## Crystals that contain oxygen and their calculated band gaps

The following table presents calculated values of the band gaps for 10 crystals that contain oxygen. The calculations were performed in the unnamed plane-wave code with HSE06. Prior to these calculations, the crystal structures were relaxed with PBEsol. Whereas the other quantities were calculated, the mean atomic mass is fixed by the chemical formula.

| crystal | structure | band gap (eV) | mean atomic mass (u) |
|---|---|---|---|
| Sr2ZrHfO6 | Fm-3m | 5.117 | 54.09 |
| TaVO5 | I4mm | 1.375 | 44.56 |
| Sn3O4 | P4_2/mbc | 2.326 | 60.02 |
| ZnAu2O4 | I4_1/amd | 2.515 | 74.76 |
| TaNb3O10 | Pm | 3.504 | 44.26 |
| Sr2RuPbO6 | P4/mmm | 0.000 | 57.95 |
| SrBiClO2 | Cmcm | 4.536 | 72.81 |
| Ca2Ti3O8 | C2/m | 4.429 | 27.06 |
| LaNbO4 | C2/c | 5.172 | 49.30 |
| TiSiGeSnO8 | Imm2 | 3.679 | 32.94 |

The largest band gap in the table belongs to LaNbO4, at 5.172 eV, while the smallest is that of Sr2RuPbO6, at 0.000 eV. For the crystals considered here, the mean atomic mass and the band gap vary largely independently of each other. Although the mean atomic mass of TaVO5 (44.56 u) is close to that of TaNb3O10 (44.26 u), the two differ markedly in band gap, with 1.375 eV and 3.504 eV.